**Crystals of the Cu3Au type that contain tungsten: computed density and lattice parameter a**

Below are the density and lattice parameter a of 16 crystals of the Cu3Au type that contain tungsten. These were computed, not measured. We used PBE as run in VASP. The mean atomic mass in the table followed directly from each formula.

| crystal | mean atomic mass (u) | density (g/cm³) | a (Å) |
|---|---|---|---|
| Cs3W | 145.6 | 5.15 | 5.73 |
| CrW3 | 150.9 | 16.18 | 3.96 |
| BaW3 | 172.2 | 14.05 | 4.33 |
| W3Mo | 161.9 | 16.42 | 4.04 |
| Nb3W | 115.6 | 10.63 | 4.17 |
| YW3 | 160.1 | 14.21 | 4.21 |
| CoW3 | 152.6 | 17.07 | 3.90 |
| Y3W | 112.6 | 7.25 | 4.69 |
| Al3W | 66.2 | 7.18 | 3.94 |
| W3Sn | 167.6 | 16.25 | 4.09 |
| WSn3 | 135.0 | 10.05 | 4.47 |
| W3N | 141.4 | 16.19 | 3.87 |
| K3W | 75.3 | 3.08 | 5.45 |
| Rb3W | 110.1 | 3.91 | 5.72 |
| AlW3 | 144.6 | 15.15 | 3.99 |
| ScW3 | 149.1 | 14.26 | 4.11 |

The lattice parameter a was largest for Cs3W (5.73 Å) and smallest for W3N (3.87 Å). Lattice parameter a and density tended to move in opposite directions. A larger lattice parameter a usually came with a lower density. The tendency failed for YW3 and Al3W. YW3 had a larger lattice parameter a (4.21 Å against 3.94 Å). But its density of 14.21 g/cm³ was higher than the 7.18 g/cm³ of Al3W. We followed one group downward: K3W 5.45 Å, Rb3W 5.72 Å, Cs3W 5.73 Å. The lattice parameter a grew at each step. CrW3 and Al3W had nearly the same lattice parameter a, 3.96 Å and 3.94 Å. Their density differed clearly: 16.18 g/cm³ against 7.18 g/cm³.